Listed are 12 crystals that contain copper with their mean nearest-neighbour distance and density of states near the Fermi level, as calculated by r2SCAN in the unnamed code. The mean atomic mass follows directly from the formula of each crystal and is not a calculated result.

| crystal | structure | mean nearest-neighbour distance (Å) | DOS within 0.2 eV of the Fermi level (states/eV per atom) | mean atomic mass (u) |
|---|---|---|---|---|
| Cu3Se2 | P-42_1m | 2.437 | 0.84 | 70 |
| CuAg2Mo2 | I4mm | 2.671 | 0.69 | 94 |
| CuPbSe2 | P4/mmm | 2.790 | 0.58 | 107 |
| Ni3CuSn2 | P-6m2 | 2.522 | 0.43 | 80 |
| TaAl3Cu2 | P4mm | 2.626 | 0.43 | 65 |
| AlCuPt | P3m1 | 2.549 | 0.42 | 95 |
| Ga3Cu2 | P-3m1 | 2.465 | 0.36 | 67 |
| MgAl2Cu | Cmcm | 2.521 | 0.27 | 35 |
| Al3Cu5 | Cmmm | 2.524 | 0.22 | 50 |
| Cu2PdH2 | I4/mmm | 1.761 | 0.22 | 47 |
| BaCuTe2 | P4/nmm | 2.837 | 0.21 | 114 |
| KYCuO3 | Imm2 | 2.059 | 0.15 | 40 |

On the whole, the mean atomic mass is higher where the mean nearest-neighbour distance is larger, although the tendency is not strict. One departure from this is found for TaAl3Cu2 compared with Ni3CuSn2. The mean nearest-neighbour distance is larger for TaAl3Cu2 (2.626 Å against 2.522 Å), but the mean atomic mass is lower (65 u against 80 u). Another exception is given by Al3Cu5 and Cu3Se2. Although Al3Cu5 has a larger mean nearest-neighbour distance than Cu3Se2, 2.524 Å versus 2.437 Å, a mean atomic mass of 50 u is computed for it, which is lower than the 70 u of Cu3Se2. At the ends of the range of the mean nearest-neighbour distance stand BaCuTe2 (2.837 Å) and Cu2PdH2 (1.761 Å). For AlCuPt (2.549 Å) and MgAl2Cu (2.521 Å), the mean nearest-neighbour distance is nearly the same, whereas the mean atomic mass is 95 u for the former and 35 u for the latter.